Using the unnamed code, the maximum shift of a host atom, outward shift of the neighbours and density of states near the Fermi level of the 14 point defects in crystals that contain silicon collected in this table were computed with r2SCAN.

```
crystal      crystal structure                                                                                      defect  max. shift of a host atom (Å)  mean outward shift of neighbours (Å)  DOS within 0.4 eV of the Fermi level (states/eV per atom)
NiSi                      Pmmn                                                                Ni vacancy, cell of 31 atoms                          0.049                                -0.034                                                       0.28
LaSi2                 I4_1/amd                                                                La vacancy, cell of 29 atoms                          0.063                                -0.030                                                       0.41
HfTiSi4                   F222                                                 Si vacancy (14-fold site), cell of 35 atoms                          0.299                                -0.030                                                       0.38
Ti3MoSi4                  Pmmm  Mo-on-Ti antisite (site 3 of 3), −1.5% biaxial strain in the (010) plane, cell of 32 atoms                          0.160                                -0.025                                                       0.56
YAlRu3Si                 P-6m2                                                         Ru-on-Al antisite, cell of 36 atoms                          0.049                                -0.004                                                       0.89
Si6GeSnC6                  R3m                                                   C vacancy (site 5 of 6), cell of 41 atoms                          0.216                                -0.003                                                       0.16
LiRh2Si2                P4/mbm                                                         Li-on-Si antisite, cell of 30 atoms                          0.202                                 0.008                                                       0.23
Ti4Ni3IrSi4                 Pm                                           Ir-on-Ni antisite (site 3 of 3), cell of 24 atoms                          0.086                                 0.026                                                       0.58
NiPtSi2                 Pmc2_1                                  Si vacancy (next to 4 Ni, 2 Pt and 2 Si), cell of 31 atoms                          0.132                                 0.029                                                       0.24
Si4Ge3C                  P-42m                  Ge-on-Si antisite, −3% biaxial strain in the (001) plane, cell of 32 atoms                          0.061                                 0.061                                                       0.07
Si2GeSn                   P3m1                                                         Sn-on-Ge antisite, cell of 36 atoms                          0.141                                 0.134                                                       0.04
Si2Pb3C                  I-4m2                                                         Pb-on-Si antisite, cell of 30 atoms                          0.292                                 0.212                                                       0.22
SiGe2C                    P3m1                                                  Ge vacancy (next to 1 C), cell of 31 atoms                          0.526                                 0.391                                                       0.13
Si5Ge3SnC3                  Cm                                                  C vacancy (next to 3 Si), cell of 23 atoms                          0.768                                 0.532                                                       0.13
```

There is a general tendency for the outward shift of the neighbours to be smaller where the density of states near the Fermi level is higher. Compared with the Ni vacancy in NiSi, the Ru-on-Al antisite in YAlRu3Si has a higher density of states near the Fermi level (0.89 states/eV per atom vs. 0.28 states/eV per atom) and still a larger outward shift of the neighbours (-0.004 Å vs. -0.034 Å), contrary to the trend. At the upper end of the range of outward shift of the neighbours lies the C vacancy in Si5Ge3SnC3 with 0.532 Å, and at the lower end the Ni vacancy in NiSi with -0.034 Å.